This table holds calculated minimum optical phonon frequency and maximum zone-centre phonon frequency without LO shift for 10 crystals that contain tin. The calculations used PBEsol and were run in Quantum ESPRESSO. Unlike the other columns, the mean atomic mass follows directly from the formula.

\begin{tabular}{lrrrr}
\hline
crystal & structure & min. optical phonon at Γ (cm⁻¹) & mean atomic mass (u) & max. phonon at Γ, no LO shift (cm⁻¹) \\
\hline
GeSnO4 & I4\_1md & 118 & 43 & 798.5 \\
In2Sn & antifluorite & 94 & 116 & 109.1 \\
HfSnO4 & P2\_1/c & 85 & 60 & 763.4 \\
GeSnTeSe & R3m & 71 & 99 & 165.1 \\
YPd2Sn & Heusler & 68 & 105 & 174.8 \\
Sn2PbSe3 & P-3m1 & 40 & 114 & 155.4 \\
SnF2 & P4\_12\_12 & 36 & 52 & 412.7 \\
BaHf2SnO6 & Pmm2 & 28 & 71 & 722.9 \\
SnPbTe2 & P4/mmm & 13 & 145 & 86.2 \\
Ba2SnPbO6 & Fm-3m & -120 & 70 & 702.8 \\
\hline
\end{tabular}

The maximum zone-centre phonon frequency without LO shift and the mean atomic mass tend to move in opposite directions in this table. An exception: BaHf2SnO6 has a higher maximum zone-centre phonon frequency without LO shift than SnF2 (722.9 cm⁻¹ against 412.7 cm⁻¹), yet its mean atomic mass of 71 u is higher than the 52 u of SnF2. The 4 crystals that contain oxygen have a mean maximum zone-centre phonon frequency without LO shift of 746.9 cm⁻¹. The others have a mean of 183.9 cm⁻¹. GeSnO4 and SnPbTe2 mark the two ends of the maximum zone-centre phonon frequency without LO shift range. The value is 798.5 cm⁻¹ for GeSnO4 and 86.2 cm⁻¹ for SnPbTe2. In the table below, a phonon frequency with a minus sign is imaginary. The structure is then not stable in the form given.